For 7 films with (11-20) faces I computed the electron affinity, band gap and ionisation energy using LDA as implemented in GPAW with local orbitals. The values are collected below. The crystal structures were relaxed beforehand with PBE, not with the method used here.

```
crystal         crystal structure   film  electron affinity (eV)  band gap (eV)  ionisation energy (eV)
CdHgSeS(11-20)                R3m  6.5 Å                     4.8          1.035                     5.9
AlGa2P3(11-20)               P3m1  7.8 Å                     4.3          1.293                     5.6
In2SbAs(11-20)               P3m1  9.1 Å                     4.1          0.854                     5.0
GaAlP2(11-20)                P3m1  9.7 Å                     4.1          1.645                     5.7
GaInSb2(11-20)               P3m1  9.1 Å                     3.9          0.931                     4.9
MgTe(11-20)              wurtzite  9.2 Å                     3.7          2.498                     6.2
PbSnS2(11-20)                R-3m  8.4 Å                     3.6          1.025                     4.7
```

Where the ionisation energy is higher, the band gap tends to be larger too, with some exceptions. In2SbAs(11-20) does not fit this: its ionisation energy is higher than that of PbSnS2(11-20) (5.0 eV against 4.7 eV), yet its band gap is smaller (0.854 eV against 1.025 eV). MgTe(11-20) has the largest band gap in the table, 2.498 eV, and In2SbAs(11-20) the smallest, 0.854 eV.